The following table gives density and volume per atom for 8 crystals that contain germanium, as calculated by UPET at the PET-OMat-S level. Mean atomic masses are obtained from the formulas and are independent of the calculations.

```
crystal,structure,density (g/cm³),volume per atom (Å³),mean atomic mass (u)
Co2PdRuGe4,Pm,8.748,14.6,76.98
CrGeTe2,Pnnm,6.096,25.9,94.96
SiGeSn3C3,R3m,5.861,17.5,61.61
Ge3PbSe8,Cmmm,5.551,26.3,88.07
Ge3Sn,Pmn2_1,5.187,26.9,84.15
YAl2SiGe,P3m1,3.927,20.6,48.72
Si5GeC4,Imm2,3.589,12.1,26.11
SiGeO4,P6_3,2.678,17.0,27.45
```

- Volume per atom ranges from 12.1 Å³ for Si5GeC4 to 26.9 Å³ for Ge3Sn.
- Mean atomic mass and volume per atom tend to rise together across the table.
- Co2PdRuGe4 and YAl2SiGe do not follow this tendency. The mean atomic mass of Co2PdRuGe4 is higher (76.98 u vs. 48.72 u), yet its volume per atom is smaller than that of YAl2SiGe (14.6 Å³ vs. 20.6 Å³).
- Mean volume per atom: 16.8 Å³ for the 4 crystals that contain silicon, 23.4 Å³ for the rest.